We calculated the substitution energy and density of states near the Fermi level of 16 lead-doped crystals with PBEsol, using GPAW 26.7.0, and the results are listed below.

```
crystal,crystal structure,defect,substitution energy (eV),DOS within 0.4 eV of the Fermi level (states/eV per atom)
Ti2Nb2CN3,I4/mmm,"Pb-doped, cell of 32 atoms",7.579,0.42
Mg4AlSb,R-3m,"Pb-doped, cell of 24 atoms",0.331,0.26
Zr2HfCN2,P3m1,"Pb-doped, cell of 24 atoms",6.791,0.23
Zr2SeC,R-3m,"Pb-doped, cell of 28 atoms",4.738,0.30
La4Sb3,I-43d,"Pb-doped, cell of 28 atoms",1.181,0.90
AlBSb2,R3m,"Pb-doped, cell of 28 atoms",1.564,0.19
TiAlNi2,Heusler,"Pb-doped, cell of 32 atoms",1.810,0.75
MgAl3,Cmmm,"Pb-doped, cell of 32 atoms",0.617,0.36
Ni2BiAs,P-6m2,"Pb-doped, cell of 32 atoms",0.054,0.60
AlCu,C2/m,"Pb-doped, cell of 30 atoms",1.509,0.23
Cu2Sb,P4/nmm,"Pb-doped, cell of 24 atoms",0.442,0.29
ZrTiN2,P4/mmm,"Pb-doped, cell of 32 atoms",6.841,0.37
CdAuSn2,P-3m1,"Pb-doped, cell of 36 atoms",0.359,0.36
GaIn2Sb3,P3m1,"Pb-doped, cell of 24 atoms",0.891,0.13
Ca3Ga8,Immm,"Pb-doped, cell of 33 atoms",0.590,0.32
GeSn,P3m1,"Pb-doped, cell of 24 atoms",0.528,0.16
```

Pb-doped La4Sb3 comes out on top in density of states near the Fermi level, at 0.90 states/eV per atom, while Pb-doped GaIn2Sb3 sits at the bottom with 0.13 states/eV per atom. Sorting by density of states near the Fermi level does not bring any clear order into substitution energy for this set.

All defects here are neutral. Their energies refer to atoms exchanged with the pure elements.